**Calculated minimum direct gap and volume per atom of crystals of space group Pmm2**

Listed here are 11 crystals of space group Pmm2 with their minimum direct gap and volume per atom, calculated with r2SCAN in VASP. The mean atomic mass is not a calculated result. It follows from the formula.

| crystal | mean atomic mass (u) | minimum direct gap (eV) | volume per atom (Å³) |
|---|---|---|---|
| BaCaTi2O6 | 36.9 | 2.7 | 12.33 |
| Ba2ScTaO6 | 59.7 | 1.9 | 14.11 |
| Al2InP3 | 43.6 | 1.9 | 22.06 |
| Zr3TiS8 | 48.2 | 1.4 | 24.25 |
| CaMgAsCl | 43.7 | 0.2 | 24.34 |
| In4AsP3 | 78.4 | 0.8 | 26.39 |
| In4As3P | 89.4 | 0.3 | 27.76 |
| TaNbS5 | 62.0 | 1.2 | 28.95 |
| Cd4Te2SeS | 102.0 | 0.9 | 31.01 |
| Pb4Te2SeS | 149.4 | 0.7 | 31.53 |
| BaPbPI | 125.6 | 1.1 | 47.93 |

There is a tendency for the mean atomic mass to increase with the volume per atom. The tendency does not hold for CaMgAsCl and Ba2ScTaO6. Although the volume per atom of CaMgAsCl is larger (24.34 Å³ against 14.11 Å³), its mean atomic mass is lower (43.7 u against 59.7 u). BaPbPI has the largest volume per atom, at 47.93 Å³, and BaCaTi2O6 the smallest, at 12.33 Å³.